## Calculated lattice parameter a and bulk modulus of crystals of space group I-42m that contain selenium

For this exercise I calculated the lattice parameter a and bulk modulus of 10 crystals of space group I-42m that contain selenium with r2SCAN, running VASP 6.6.1, and collected the results in the table below.

```
crystal      a (Å)  bulk modulus (GPa)
Ca2InAgSe4  6.4071                  40
GaAgHg2Se4  6.0955                  54
AlCd2AgSe4  6.0746                  55
Mg2InAgSe4  6.0697                  51
ZrCdCu2Se4  5.8588                  62
TiCdCu2Se4  5.7709                  65
Mg2AlCuSe4  5.7634                  59
Cu2HgSiSe4  5.7584                  67
NbCu3Se4    5.6037                  71
Al4SeCN2    4.7726                 151
```

As a rule, where the lattice parameter a is larger, the bulk modulus is lower. Compare GaAgHg2Se4 with Mg2InAgSe4: with lattice parameter a values of 6.0955 Å and 6.0697 Å, the lattice parameter a of GaAgHg2Se4 is larger. Its bulk modulus, however, is higher, at 54 GPa against 51 GPa.